**Bulk modulus, lattice parameter a and transverse speed of sound across crystals of space group P-43m that contain sulfur**

Calculations with SevenNet-0 in SevenNet 0.13.0 supplied the bulk modulus, lattice parameter a and transverse speed of sound for the 9 crystals of space group P-43m that contain sulfur listed here.

```
crystal     bulk modulus (GPa)  a (Å)  transverse speed of sound (km/s)
Hg4Se3S                     43  6.206                               1.0
Na3Li4AgS4                  38  6.172                               2.3
NaLi4Ag3S4                  45  6.087                               1.9
Mg4Se3S                     48  5.925                               2.5
ZnCd3S4                     56  5.820                               2.0
Zn4Se3S                     61  5.668                               2.2
Zn4S3O                      70  5.242                               2.6
BeCu3S4                     98  5.139                               2.3
Zn4SO3                     104  4.833                               2.6
```

Among these crystals, Hg4Se3S has the largest lattice parameter a, at 6.206 Å, and Zn4SO3 the smallest, at 4.833 Å. Crystals with a higher bulk modulus tend, on the whole, to have a smaller lattice parameter a. One departure from the rule concerns Hg4Se3S and Na3Li4AgS4. Although Hg4Se3S has the higher bulk modulus (43 GPa, compared with 38 GPa), its lattice parameter a of 6.206 Å is larger than the 6.172 Å of Na3Li4AgS4. Those 4 crystals that contain zinc average 5.391 Å in lattice parameter a, while the remaining ones average 5.906 Å.